Here are calculated values for 14 crystals that contain rhodium, covering degrees of spin polarisation near the Fermi level, obtained with r2SCAN using VASP 6.6.1. These calculations start from structures that had already been relaxed with PBE. Unlike the other columns, the mean atomic mass is simply worked out from the formula.

```
crystal	structure	degree of spin polarisation (%)	mean atomic mass (u)
NiRhRu	P3m1	15.2	88
CoRhRu	Imm2	11.0	88
Sr2RhO4	I4/mmm	87.2	49
Co2NiRh	P3m1	61.1	70
Co3Rh	Cu3Au type	62.9	70
MnCd2Rh	Heusler	24.2	96
CoRh	R-3m	63.3	81
Mn3Al3Rh2	P-6m2	80.2	56
CoRh	CsCl type	75.5	81
CeIn5Rh	P4/mmm	29.3	117
CuRh2	I4/mcm	54.2	90
LiRhF6	R-3	100.0	28
CoRh	P3m1	27.1	81
Al3CoPtRh	P4mm	25.4	73
```

Looking at the degree of spin polarisation near the Fermi level, the extremes are LiRhF6 at 100.0 % and CoRhRu at 11.0 %. On the whole, a higher mean atomic mass goes along with a lower degree of spin polarisation near the Fermi level in this set. One pair that goes against the trend is CeIn5Rh and NiRhRu. The mean atomic mass is 117 u for CeIn5Rh and 88 u for NiRhRu, while the degree of spin polarisation near the Fermi level is 29.3 % and 15.2 %, so the degree of spin polarisation near the Fermi level of CeIn5Rh is higher despite its higher mean atomic mass.